## Crystals that contain boron: transverse speed of sound, elastic constant C33 and shear modulus

The following table collects transverse speed of sound, elastic constant C33 and shear modulus for 12 crystals that contain boron. These are calculated values, obtained with PET-OMat-S using UPET.

| crystal | transverse speed of sound (km/s) | C33 (GPa) | shear modulus (GPa) |
|---|---|---|---|
| B6PN5 (R3) | 9.4 | 794.6 | 294.9 |
| TiB2 (P6/mmm) | 7.4 | 442.1 | 247.1 |
| GaB2PN2 (I-4m2) | 6.0 | 390.2 | 151.5 |
| B4SbAsP2 (R3m) | 5.0 | 317.1 | 111.9 |
| AlB2AsP2 (I-4m2) | 4.9 | 236.6 | 81.8 |
| B6Sb5As (P3m1) | 3.8 | 239.3 | 84.4 |
| NbRuB (P-62m) | 3.5 | 288.2 | 114.7 |
| Ta6Si2B (P-62m) | 3.0 | 312.6 | 119.5 |
| Al2InBAs4 (P3m1) | 2.8 | 156.0 | 33.5 |
| HfWB (P3m1) | 2.3 | 327.7 | 76.5 |
| Al8Si5B (R-3m) | 2.2 | 130.2 | 10.6 |
| InBSb2 (P-4m2) | 2.0 | 93.2 | 22.3 |

Of all the crystals listed, B6PN5 has the highest shear modulus, at 294.9 GPa. The lowest shear modulus belongs to Al8Si5B, at 10.6 GPa. There is a tendency in the table for the elastic constant C33 to be higher where the shear modulus is higher. An exception is NbRuB. Its shear modulus (114.7 GPa) is higher than that of HfWB (76.5 GPa), while its elastic constant C33 (288.2 GPa) is lower than that of HfWB (327.7 GPa). If we take the 3 crystals that contain aluminium, their mean shear modulus is 42.0 GPa. For the remaining crystals it is 135.9 GPa.